**Maximum atomic spin moment and gap between filled and empty levels in a set of point defects in crystals that contain sulfur**

The table covers 10 point defects in crystals that contain sulfur. Its columns give the maximum atomic spin moment and gap between filled and empty levels, computed with HSEsol in VASP 6.6.1. The geometries come from an earlier relaxation with r2SCAN.

| crystal | crystal structure | defect | max. spin moment of an atom (μB) | gap between filled and empty levels (eV) |
|---|---|---|---|---|
| InAgS2 | I-42d | In-on-Ag antisite, cell of 32 atoms | 0.00 | 0.156 |
| BiSbS3 | – | Pb-doped, sheet, cell of 20 atoms | 0.10 | 0.000 |
| TlBS3 | P2_1/c | 12.5% Si | 0.19 | 0.988 |
| SnS2 | – | Sb-doped, sheet, cell of 36 atoms | 0.23 | 0.475 |
| MoS2 | – | 7.14% Cl, sheet | 0.36 | 0.000 |
| Mg2SeS | P3m1 | Bi-doped, cell of 32 atoms | 0.38 | 0.000 |
| Mg4ZnHgSe2S4 | Cm | Bi-doped, cell of 24 atoms | 0.49 | 0.713 |
| PbS | rock salt | S-on-Pb antisite, cell of 32 atoms | 0.62 | 0.353 |
| W2Mo2Se3S5 | – | 16.7% I, sheet | 0.78 | 1.119 |
| Cr2CdS4 | spinel | 12.5% P | 3.13 | 0.000 |

These crystals show no clear relation between gap between filled and empty levels and maximum atomic spin moment.